**Data brief on point defects in crystals that contain niobium: change in volume per atom and distance to the site's neighbours**

Below are the change in volume per atom and distance to the site's neighbours of 9 point defects in crystals that contain niobium, each calculated with PBE using Quantum ESPRESSO 7.5.

| crystal | crystal structure | defect | change in volume (%) | mean distance to neighbours (Å) |
|---|---|---|---|---|
| Nb | bcc | 12.5% V | −2.9 | 2.838 |
| Ba3SrNb2O9 | P-3m1 | W-doped, cell of 30 atoms | −1.2 | 1.904 |
| NbNiSi | half-Heusler | Ti-doped, cell of 24 atoms | −0.7 | 2.362 |
| KLiNb2O6 | R3 | Ta-doped, cell of 30 atoms | 0.1 | 1.905 |
| NbP | I4_1md | As-doped, −2% biaxial strain in the (001) plane, cell of 36 atoms | 0.4 | 2.569 |
| NbCrN | P4/nmm | 12.5% Cu, −1.2% biaxial strain in the (001) plane | 0.6 | 2.273 |
| LiNbO3 | R3c | 12.5% Mn | 1.0 | 2.185 |
| TaNbC | C2/m | P-doped, +1.5% biaxial strain in the (11-20) plane, cell of 24 atoms | 1.6 | 2.345 |
| NaLiNb2O6 | R3 | Pb-doped, cell of 40 atoms | 4.4 | 2.571 |

The distance to the site's neighbours is largest for Nb with 12.5% V and smallest for W-doped Ba3SrNb2O9, at 2.838 Å and 1.904 Å respectively. Sorting by change in volume per atom does not bring the distance to the site's neighbours into any recognisable order.